## Calculated Debye temperature, density and lattice parameter a for a set of crystals of space group Pm-3n

For 9 crystals of space group Pm-3n, the Debye temperature, density and lattice parameter a listed in the table are results of calculations carried out with VASP at the PBE level.

```
crystal  elastic Debye temperature (K)  density (g/cm³)  a (Å)
Nb3Si                           427.49             7.64   5.11
TiMo3                           365.20             8.69   5.04
Mo3Si                           517.12             8.88   4.91
Nb3Sb                           382.47             8.98   5.29
Nb3Au                           315.41            11.04   5.23
Nb3Pt                           351.43            11.30   5.18
Ta3Sb                           297.82            14.84   5.30
Ta3Au                           258.00            17.09   5.24
W                               353.74            18.60   5.08
```

On the whole, the Debye temperature and the density move in opposite directions: where the Debye temperature is higher, the density is usually lower. A counterexample is provided by W, whose Debye temperature is higher than that of Nb3Au (353.74 K against 315.41 K) while its density is higher (18.60 g/cm³ against 11.04 g/cm³).

The 4 crystals that contain niobium have a mean density of 9.74 g/cm³, compared with 13.62 g/cm³ for the remainder. Of the crystals in the table, W has the highest density, at 18.60 g/cm³, while Nb3Si has the lowest, at 7.64 g/cm³. With almost matching Debye temperatures of 351.43 K and 353.74 K, Nb3Pt and W nonetheless differ distinctly in density (11.30 g/cm³ versus 18.60 g/cm³).